Crystals that contain silicon: minimum direct gap, density and volume per atom

Here are 11 crystals that contain silicon. The columns show minimum direct gap, density and volume per atom. These are calculated values. The method is r2SCAN, and the program is VASP. The atomic mass column needs no calculation. The formula fixes it.

```
crystal,structure,minimum direct gap (eV),mean atomic mass (u),density (g/cm³),volume per atom (Å³)
ZnCu2SiSe3S,P1,1.342,61,5.01,20.28
SiGe2,Pmn2_1,0.804,58,4.39,21.88
Si2Ge3,R-3m,0.965,55,4.20,21.70
SiGe,R3m,1.069,50,3.92,21.35
Si4Sn,I-4m2,0.385,46,3.38,22.70
Si7Sn,Amm2,0.521,39,3.01,21.73
ScInSiGeO7,P1,3.987,34,4.58,12.29
HfSi3O8,P3m1,5.052,33,2.76,19.61
Si7PbC8,P3m1,0.960,31,4.63,11.20
Si5Ge7N16,P1,3.875,31,4.48,11.55
TiSi4C5,R3m,1.464,22,3.36,10.88
```

There is a trend here. Where the mean atomic mass is higher, the volume per atom is mostly larger as well. Not every pair fits. ZnCu2SiSe3S has the higher mean atomic mass, 61 u compared with 46 u for Si4Sn. Its volume per atom, 20.28 Å³, is smaller than the 22.70 Å³ of Si4Sn.